The table that follows gathers 9 crystals of the CsCl type together with their density and mean nearest-neighbour distance. The values are not measured but calculated, with PBEsol as implemented in the unnamed plane-wave code.

```
crystal  density (g/cm³)  mean nearest-neighbour distance (Å)
TiZn                6.31                               2.6845
GeSe                6.42                               2.9424
SnSe                7.03                               3.1180
VMn                 7.70                               2.4570
VCo                 7.82                               2.4750
PbSe                9.37                               3.2052
TaIn               12.99                               2.9064
TaMo               14.10                               2.7668
AuPd               15.94                               2.7382
```

I have looked for a pattern linking density and mean nearest-neighbour distance in these data and found none that is clear. The largest mean nearest-neighbour distance in the table belongs to PbSe and the smallest to VMn.